### Young's modulus, formation energy and band gap across crystals that contain sodium

For 10 crystals that contain sodium we calculated the Young's modulus, formation energy and band gap with PBEsol in VASP, and the results are gathered in the table below. It should be kept in mind that some of these crystals exist only on paper, and calculations like these cannot show whether they can be made.

```
crystal             Young's modulus (GPa)  formation energy (eV/atom)  band gap (eV)
Na5Mg (P-62m)                          12                        0.06           0.00
NaSb (P2_1/c)                          23                       −0.31           0.36
Na3AsSe4 (P-42_1c)                     23                       −0.68           0.38
Na6AsPSe8 (P-4)                        24                       −0.71           0.59
Na2Zn3Te4 (P-43m)                      21                       −0.40           0.92
Na3Li3Sb2 (P-6m2)                      33                       −0.47           0.97
NaAl2AgSe4 (I-4)                       34                       −0.77           1.64
NaLiTa2O6 (Fm-3m)                     286                       −2.67           2.26
Na4SeSO8 (F222)                        54                       −1.66           3.65
K3NaS2O8 (P-3m1)                       52                       −1.97           5.48
```

The highest Young's modulus in the table belongs to NaLiTa2O6 (286 GPa), and the lowest to Na5Mg (12 GPa). There is a general tendency for the Young's modulus to be lower in crystals whose formation energy is higher, with some exceptions. NaSb and Na2Zn3Te4 break the pattern: NaSb has the higher formation energy of the two (−0.31 eV/atom versus −0.40 eV/atom), and still its Young's modulus (23 GPa) is higher than that of Na2Zn3Te4 (21 GPa). Averaged over the 3 crystals that contain oxygen, the Young's modulus is 131 GPa, compared with 24 GPa for the rest.